## Calculated mean nearest-neighbour distance and surface energy of films that contain copper

The 14 films that contain copper below are listed with their mean nearest-neighbour distance and surface energy, computed by EAM in LAMMPS 22 Jul 2025.

| crystal | crystal structure | film | mean nearest-neighbour distance (Å) | surface energy (J/m²) |
|---|---|---|---|---|
| CoCuPt2(110) | Pmmm | 8.6 Å | 2.561 | 2.40 |
| CoNi2Cu(110) | Pmm2 | 6.0 Å | 2.484 | 1.73 |
| Al2Cu(100) | I4/mcm | 12.1 Å | 2.511 | 1.31 |
| CuAu(110) | P4/mmm | 6.2 Å | 2.626 | 1.41 |
| AlCu(11-20) | WC type | 13.8 Å | 2.558 | 1.42 |
| Zr2Cu(110) | I4/mmm | 4.5 Å | 2.742 | 1.26 |
| Cu2Ag3(101) | P4/nmm | 8.4 Å | 2.652 | 1.24 |
| Co2CuPt(110) | Pmmm | 6.3 Å | 2.522 | 2.22 |
| Al2CuAg(110) | P4mm | 4.0 Å | 2.671 | 1.19 |
| Co2NiCu2(001) | Immm | 18.6 Å | 2.495 | 2.28 |
| CoCu2Ag(11-20) | P3m1 | 3.9 Å | 2.505 | 1.55 |
| Cu2Ag(11-20) | P-3m1 | 6.7 Å | 2.541 | 1.35 |
| Ni2Cu3(100) | C2/m | 10.8 Å | 2.487 | 2.80 |
| Cu3Au(111) | Cu3Au type | 10.7 Å | 2.588 | 1.32 |

Of the crystals listed, Zr2Cu(110) has the largest mean nearest-neighbour distance (2.742 Å) and CoNi2Cu(110) the smallest (2.484 Å). A higher surface energy mostly goes with a smaller mean nearest-neighbour distance in these crystals. Counter to this, CoCuPt2(110) combines a higher surface energy than Al2Cu(100) (2.40 J/m² against 1.31 J/m²) with a larger mean nearest-neighbour distance (2.561 Å against 2.511 Å).